Table of surface energy and mean nearest-neighbour distance for films with (100) faces

Here 13 films with (100) faces are listed with surface energy and mean nearest-neighbour distance. These values were calculated in MACE with MACE-MPA-0.

<table>
<tr><th>crystal</th><th>crystal structure</th><th>film</th><th>surface energy (J/m²)</th><th>mean nearest-neighbour distance (Å)</th></tr>
<tr><td>MgO(100)</td><td>P4_2/mnm</td><td>5.6 Å</td><td>0.82</td><td>1.876</td></tr>
<tr><td>TiO2(100)</td><td>rutile</td><td>11.5 Å</td><td>0.60</td><td>1.889</td></tr>
<tr><td>NbGaO4(100)</td><td>Cmmm</td><td>13.1 Å</td><td>1.13</td><td>1.904</td></tr>
<tr><td>ScGaO3(100)</td><td>C2/m</td><td>12.5 Å</td><td>0.54</td><td>1.905</td></tr>
<tr><td>ScTaO4(100)</td><td>Cmmm</td><td>10.1 Å</td><td>1.79</td><td>1.956</td></tr>
<tr><td>HfO2(100)</td><td>P4_2/nmc</td><td>5.3 Å</td><td>1.63</td><td>2.135</td></tr>
<tr><td>Al3In2P5(100)</td><td>Imm2</td><td>4.0 Å</td><td>0.61</td><td>2.357</td></tr>
<tr><td>VMnSi4(100)</td><td>C2/m</td><td>3.8 Å</td><td>1.77</td><td>2.419</td></tr>
<tr><td>FeNi(100)</td><td>P4/nmm</td><td>6.2 Å</td><td>2.55</td><td>2.422</td></tr>
<tr><td>Ni3Pd2(100)</td><td>C2/m</td><td>11.2 Å</td><td>1.98</td><td>2.522</td></tr>
<tr><td>NiPd(100)</td><td>C2/m</td><td>13.0 Å</td><td>1.56</td><td>2.539</td></tr>
<tr><td>GaMoAs(100)</td><td>I4mm</td><td>4.9 Å</td><td>1.24</td><td>2.548</td></tr>
<tr><td>Sn(100)</td><td>I4_1/amd</td><td>11.9 Å</td><td>0.36</td><td>3.021</td></tr>
</table>

At 3.021 Å, Sn(100) has the largest mean nearest-neighbour distance in the table. At the other end stands MgO(100), with 1.876 Å. Sorting the table by the surface energy does not bring the mean nearest-neighbour distances into any clear order. For TiO2(100) the surface energy is 0.60 J/m², close to the 0.61 J/m² of Al3In2P5(100). The mean nearest-neighbour distance of TiO2(100), 1.889 Å, differs clearly from the 2.357 Å of Al3In2P5(100).